Table of band gap and electron affinity for films with (110) faces

We calculated the band gap and electron affinity of 11 films with (110) faces with r2SCAN in the unnamed code. The table reports the results.

<table>
<tr><th>crystal</th><th>crystal structure</th><th>film</th><th>band gap (eV)</th><th>electron affinity (eV)</th></tr>
<tr><td>TiO2(110)</td><td>P4_2/mnm</td><td>9.7 Å</td><td>1.746</td><td>5.950</td></tr>
<tr><td>ZnO(110)</td><td>P4_2/mnm</td><td>5.9 Å</td><td>1.929</td><td>4.608</td></tr>
<tr><td>NiMoO4(110)</td><td>Cmcm</td><td>9.4 Å</td><td>1.140</td><td>4.142</td></tr>
<tr><td>NbBiO4(110)</td><td>Cmc2_1</td><td>7.6 Å</td><td>2.900</td><td>4.115</td></tr>
<tr><td>ScPdSb(110)</td><td>half-Heusler</td><td>4.4 Å</td><td>0.651</td><td>3.439</td></tr>
<tr><td>Sn(110)</td><td>diamond</td><td>4.7 Å, H-capped</td><td>1.594</td><td>3.438</td></tr>
<tr><td>ScTaO4(110)</td><td>P2/c</td><td>7.3 Å</td><td>3.953</td><td>3.046</td></tr>
<tr><td>ZnS(110)</td><td>zinc blende</td><td>3.9 Å</td><td>3.331</td><td>3.006</td></tr>
<tr><td>Cs2TlMoF6(110)</td><td>Fm-3m</td><td>6.8 Å</td><td>1.997</td><td>1.525</td></tr>
<tr><td>KCl(110)</td><td>rock salt</td><td>11.3 Å</td><td>5.117</td><td>0.936</td></tr>
<tr><td>K2SiF6(110)</td><td>Fm-3m</td><td>11.4 Å</td><td>7.954</td><td>0.795</td></tr>
</table>

As a rule, a larger band gap goes with a smaller electron affinity, though the rule need not hold for every pair. Compare TiO2(110) with ScPdSb(110). The band gap is 1.746 eV for TiO2(110) and 0.651 eV for ScPdSb(110). The electron affinity, however, is 5.950 eV for TiO2(110) and 3.439 eV for ScPdSb(110), so it is larger for TiO2(110). Of all crystals in the table, TiO2(110) has the largest electron affinity, at 5.950 eV. The smallest electron affinity belongs to K2SiF6(110), at 0.795 eV.